The lattice parameter a and density of crystals with the rock-salt structure from calculation

The following table gives 10 crystals with the rock-salt structure together with their lattice parameter a and density, as obtained from optB88-vdW calculations run in VASP. The mean atomic mass in the table is not a calculated result. It follows directly from the chemical formula.

| crystal | mean atomic mass (u) | a (Å) | density (g/cm³) |
|---|---|---|---|
| MgS | 28 | 5.21 | 2.651 |
| CdS | 72 | 5.49 | 5.785 |
| SnTe | 123 | 6.41 | 6.198 |
| InSe | 97 | 5.92 | 6.198 |
| ZrC | 52 | 4.71 | 6.548 |
| InAs | 95 | 5.76 | 6.580 |
| PbS | 120 | 5.98 | 7.413 |
| InC | 63 | 4.83 | 7.455 |
| CdO | 64 | 4.76 | 7.912 |
| TaC | 96 | 4.48 | 14.218 |

SnTe stands out with the largest lattice parameter a in the table (6.41 Å), while the smallest lattice parameter a belongs to TaC (4.48 Å). If you sort the table by mean atomic mass, you will find that a higher mean atomic mass generally means a larger lattice parameter a. TaC and MgS are an example that does not fit. Although the mean atomic mass of TaC is higher (96 u, versus 28 u for MgS), its lattice parameter a is smaller (4.48 Å, versus 5.21 Å). The mean atomic mass of InSe, 97 u, is close to the 96 u of TaC, but the two crystals are clearly apart in lattice parameter a, with 5.92 Å and 4.48 Å. It helps to split the table in two. Of the crystals, 3 contain carbon, and their mean lattice parameter a is 4.67 Å, whereas the other crystals have a mean of 5.65 Å.